**Calculated Young's modulus and elastic constant C11 of crystals that contain carbon**

The table below lists the Young's modulus and elastic constant C11 I have calculated so far for 18 crystals that contain carbon, using r2SCAN in the unnamed code. Mean atomic masses follow from the formulas alone. They are not output of the calculations.

```json
[
  {"crystal": "Si2SnC (P31m)", "Young's modulus (GPa)": 189, "mean atomic mass (u)": 46.72, "C11 (GPa)": 224.5},
  {"crystal": "Sc3InC (Pm-3m)", "Young's modulus (GPa)": 209, "mean atomic mass (u)": 52.34, "C11 (GPa)": 227.3},
  {"crystal": "Nb4GeC3 (P-43m)", "Young's modulus (GPa)": 42, "mean atomic mass (u)": 60.04, "C11 (GPa)": 232.2},
  {"crystal": "AlCuC2O6 (R-3)", "Young's modulus (GPa)": 79, "mean atomic mass (u)": 21.05, "C11 (GPa)": 272.2},
  {"crystal": "Mg2C (antifluorite)", "Young's modulus (GPa)": 204, "mean atomic mass (u)": 20.21, "C11 (GPa)": 300.2},
  {"crystal": "HfSiC2 (P3m1)", "Young's modulus (GPa)": 155, "mean atomic mass (u)": 57.65, "C11 (GPa)": 303.8},
  {"crystal": "Mo2AlC (P-6m2)", "Young's modulus (GPa)": 313, "mean atomic mass (u)": 57.72, "C11 (GPa)": 360.6},
  {"crystal": "ZrHfCO (P4/mmm)", "Young's modulus (GPa)": 341, "mean atomic mass (u)": 74.43, "C11 (GPa)": 386.1},
  {"crystal": "TaSiC2 (P6_3mc)", "Young's modulus (GPa)": 288, "mean atomic mass (u)": 58.26, "C11 (GPa)": 413.7},
  {"crystal": "ZrC (rock salt)", "Young's modulus (GPa)": 413, "mean atomic mass (u)": 51.62, "C11 (GPa)": 473.7},
  {"crystal": "Hf2TiC2N (P-3m1)", "Young's modulus (GPa)": 477, "mean atomic mass (u)": 73.81, "C11 (GPa)": 524.4},
  {"crystal": "ZrTaC2 (P-3m1)", "Young's modulus (GPa)": 497, "mean atomic mass (u)": 74.05, "C11 (GPa)": 544.3},
  {"crystal": "ZrW3C4 (R-3m)", "Young's modulus (GPa)": 474, "mean atomic mass (u)": 86.35, "C11 (GPa)": 569.5},
  {"crystal": "TiNbC2 (P4/mmm)", "Young's modulus (GPa)": 523, "mean atomic mass (u)": 41.20, "C11 (GPa)": 569.7},
  {"crystal": "TaCrC2 (P4/mmm)", "Young's modulus (GPa)": 491, "mean atomic mass (u)": 64.24, "C11 (GPa)": 570.5},
  {"crystal": "Ti2TaNbC4 (P4/mmm)", "Young's modulus (GPa)": 534, "mean atomic mass (u)": 52.20, "C11 (GPa)": 587.7},
  {"crystal": "VWC2 (P-6m2)", "Young's modulus (GPa)": 503, "mean atomic mass (u)": 64.70, "C11 (GPa)": 597.4},
  {"crystal": "Ta2NbC3 (P-3m1)", "Young's modulus (GPa)": 550, "mean atomic mass (u)": 81.81, "C11 (GPa)": 617.1}
]
```

Of the crystals in the table, Ta2NbC3 has the highest elastic constant C11 (617.1 GPa) and Si2SnC the lowest elastic constant C11 (224.5 GPa). As far as I can see, the elastic constant C11 tends to follow the Young's modulus: where the Young's modulus is higher, the elastic constant C11 is usually higher too.

The trend fails for Sc3InC and HfSiC2. Sc3InC leads in Young's modulus, 209 GPa to 155 GPa, and yet its elastic constant C11 of 227.3 GPa is lower than the 303.8 GPa of HfSiC2. I split the table: the mean elastic constant C11 is 546.7 GPa for the 5 crystals that contain tantalum and 387.8 GPa for the remaining ones.